Each of the 11 crystals that contain silicon in the table was calculated with PBEsol in Quantum ESPRESSO, and the columns give the Young's modulus, Poisson's ratio, transverse speed of sound and volume per atom that came out.

\begin{tabular}{lrrrr}
\hline
crystal & Young's modulus (GPa) & Poisson's ratio & transverse speed of sound (km/s) & volume per atom (Å³) \\
\hline
SiSn (wurtzite) & 95.42 & 0.2422 & 2.91 & 26.85 \\
SiSn (R-3m) & 53.83 & 0.3331 & 2.10 & 26.59 \\
InSiP (R3m) & 99.43 & 0.2702 & 3.09 & 23.45 \\
Nb2SiAs (P6\_3/mmc) & 217.19 & 0.2798 & 3.48 & 17.13 \\
HfTi3Ni4Si4 (P-43m) & 246.47 & 0.2570 & 3.91 & 14.46 \\
Ni3IrSi8 (Pm-3m) & 176.43 & 0.3320 & 3.31 & 13.54 \\
OsSi (CsCl type) & 371.83 & 0.3016 & 3.15 & 12.62 \\
Mg2SiSnN4 (I-4) & 195.90 & 0.2844 & 4.22 & 12.23 \\
SiGeSn2O8 (Cmmm) & 298.37 & 0.2806 & 4.32 & 10.35 \\
HfSiGe2O8 (Cmmm) & 337.03 & 0.2617 & 4.42 & 9.71 \\
Si3GeO8 (R-3) & 496.01 & 0.2329 & 6.25 & 7.64 \\
\hline
\end{tabular}

Among these crystals, Si3GeO8 has the smallest volume per atom, 7.64 Å³, while SiSn (wurtzite) has the largest volume per atom, 26.85 Å³. A lower transverse speed of sound is usually found in the crystals with a larger volume per atom, although not in every case. The tendency does not hold for Nb2SiAs and OsSi. The volume per atom of Nb2SiAs is larger, 17.13 Å³ compared with 12.62 Å³, but its transverse speed of sound, 3.48 km/s, is higher than that of OsSi, 3.15 km/s. Of the crystals in the table, 3 contain germanium. Their mean volume per atom is 9.23 Å³, while the others have a mean of 18.36 Å³.